This table collects calculated lattice parameter c, density, mean nearest-neighbour distance and minimum direct gap for 6 crystals of space group Cmmm that contain bromine, obtained with PBE in CP2K.

| crystal | c (Å) | density (g/cm³) | mean nearest-neighbour distance (Å) | minimum direct gap (eV) |
|---|---|---|---|---|
| Sr2Br2O | 3.5931 | 4.2 | 2.824 | 3.6 |
| K4Br3Cl | 3.9944 | 2.8 | 3.427 | 4.0 |
| Tl4Br3Cl | 4.0295 | 6.9 | 3.458 | 2.0 |
| In4Br3Cl | 3.9842 | 4.8 | 3.414 | 1.1 |
| CuBiBr4 | 4.0067 | 5.2 | 2.753 | 0.7 |
| Cs4Br3Cl | 4.3743 | 4.0 | 3.761 | 4.3 |

The lattice parameter c and the mean nearest-neighbour distance tend to rise together: a larger lattice parameter c usually goes with a larger mean nearest-neighbour distance. Compared with In4Br3Cl, CuBiBr4 has a larger lattice parameter c (4.0067 Å against 3.9842 Å) but a smaller mean nearest-neighbour distance (2.753 Å against 3.414 Å), which runs against the trend. Cs4Br3Cl has the largest lattice parameter c in the table, 4.3743 Å, and Sr2Br2O has the smallest, 3.5931 Å.